## Computed values of defect formation energy, maximum shift of a host atom and gap between filled and empty levels for point defects in crystals that contain hafnium

For 7 point defects in crystals that contain hafnium, the defect formation energy, maximum shift of a host atom and gap between filled and empty levels given below were calculated with PBE, using the unnamed code.

```
crystal,crystal structure,defect,defect formation energy (eV),max. shift of a host atom (Å),gap between filled and empty levels (eV)
Zr3Hf3N8,Imm2,"Hf interstitial, cell of 29 atoms",0.903,1.513,0.0
HfZn2SnO6,R3,"Cu interstitial, cell of 41 atoms",3.848,1.015,0.0
ZrHfSi2O8,I-4,"Si vacancy (site 2 of 2), cell of 59 atoms",13.617,0.200,0.5
ZrHfO4,Pc,"Zr interstitial, cell of 25 atoms",4.684,0.346,0.7
HfCdO3,Cm,"O vacancy (site 3 of 6), cell of 29 atoms",4.091,1.150,1.1
HfO2,Pca2_1,"O vacancy (4-fold site), cell of 23 atoms",6.016,0.074,1.4
ZrHf3O8,I-42m,"Hf-on-Zr antisite, cell of 48 atoms",-0.071,0.008,4.5
```

The defect formation energy ranges from -0.071 eV for the Hf-on-Zr antisite in ZrHf3O8 to 13.617 eV for the Si vacancy in ZrHfSi2O8. The maximum shift of a host atom does not vary in any consistent way with the defect formation energy among these crystals.

The pure elements serve as the reference for exchanged atoms in the defect energies, all defects being neutral.